The net spin moment per atom and density below were calculated for 9 crystals that contain strontium with r2SCAN, using the unnamed plane-wave code.

```
crystal    structure  net moment per atom (μB)  density (g/cm³)
SrEuCuO4        I4mm                     0.869             6.92
BaSrCo6O8       Immm                     0.625             5.32
SrCoF6          R-3m                     0.625             4.29
Sr2FeBiO6      Fm-3m                     0.496             6.68
SrMnSO6         P312                     0.333             4.27
SrCuO2          Cmcm                     0.247             5.64
SrTiBi2O6     P4/mmm                     0.201             6.82
Sr2TiRuO6      Fm-3m                     0.200             5.81
Sr2RuSnO6       I4/m                     0.200             6.37
```

SrEuCuO4 and SrTiBi2O6 have nearly the same density (6.92 g/cm³ and 6.82 g/cm³) but clearly different net spin moments per atom (0.869 μB and 0.201 μB). The net spin moment per atom does not follow the density in any clear way. Whether each of these crystals can be made is not shown by such calculations, and some are known only on paper.